Below are the band gap and ionisation energy of 6 films that contain oxygen. All values were calculated with revPBE, using SIESTA. The structures used here are those relaxed with r2SCAN.

| crystal | crystal structure | film | band gap (eV) | ionisation energy (eV) |
|---|---|---|---|---|
| HfSnO4(110) | I4_1md | 7.3 Å | 2.43 | 7.44 |
| NbAlO4(010) | Pbcn | 16.9 Å | 2.60 | 6.49 |
| CdSnO3(11-20) | R-3 | 5.5 Å | 1.47 | 6.30 |
| Sc2TaNbO8(001) | Immm | 3.4 Å | 2.07 | 5.92 |
| ZrSO(100) | P4/nmm | 10.7 Å | 1.54 | 5.59 |
| Na3PN2O6(010) | Imm2 | 5.2 Å | 2.47 | 4.75 |

The ionisation energy ranges from 4.75 eV for Na3PN2O6(010) to 7.44 eV for HfSnO4(110). For these crystals, the ionisation energy gives no clear indication of the band gap.